**Ionisation energy, electron affinity and minimum direct gap of films with (11-20) faces**

Calculated quantities: ionisation energy, electron affinity and minimum direct gap. Set: 11 films with (11-20) faces. Method: HSE06. Program: the unnamed code. The crystal structures were relaxed beforehand with PBEsol.

| crystal | crystal structure | film | ionisation energy (eV) | electron affinity (eV) | minimum direct gap (eV) |
|---|---|---|---|---|---|
| LiCuBrCl(11-20) | P3m1 | 15.5 Å | 6.2 | 2.6 | 3.589 |
| BaNiF6(11-20) | – | 11 Å, F at the surface | 10.5 | 6.9 | 3.691 |
| SrCdSnH2(11-20) | P3m1 | 7.1 Å | 4.6 | 3.5 | 1.110 |
| Cs2TiBr3Cl3(11-20) | R3m | 14.8 Å | 7.3 | 4.4 | 2.933 |
| Al2SbP(11-20) | R3m | 10.3 Å | 5.4 | 4.4 | 1.409 |
| GaIn3AsN3(11-20) | P3m1 | 5.4 Å | 5.1 | 4.4 | 0.976 |
| MgZn4Se4S(11-20) | R3m | 8.0 Å | 6.5 | 3.3 | 3.218 |
| Cd2H2BrClO2(11-20) | P3m1 | 9.2 Å | 7.6 | 3.6 | 3.994 |
| AlInSbAs(11-20) | P3m1 | 13.0 Å | 5.3 | 3.8 | 1.442 |
| GaAgBrN(11-20) | R3m | 6.7 Å | 6.4 | 4.5 | 1.998 |
| Si2Ge(11-20) | P3m1 | 3.9 Å, H-capped | 5.5 | 2.6 | 2.850 |

Minimum direct gap ranges from 0.976 eV for GaIn3AsN3(11-20) to 3.994 eV for Cd2H2BrClO2(11-20). On the whole, ionisation energy follows minimum direct gap. Entries with a larger minimum direct gap mostly show a higher ionisation energy. Compare LiCuBrCl(11-20) (minimum direct gap 3.589 eV, ionisation energy 6.2 eV) with Cs2TiBr3Cl3(11-20) (minimum direct gap 2.933 eV, ionisation energy 7.3 eV). Here the crystal with the larger minimum direct gap has the lower ionisation energy. Averaged over the 3 crystals that contain chlorine, the minimum direct gap is 3.505 eV. Averaged over the rest, it is 2.087 eV.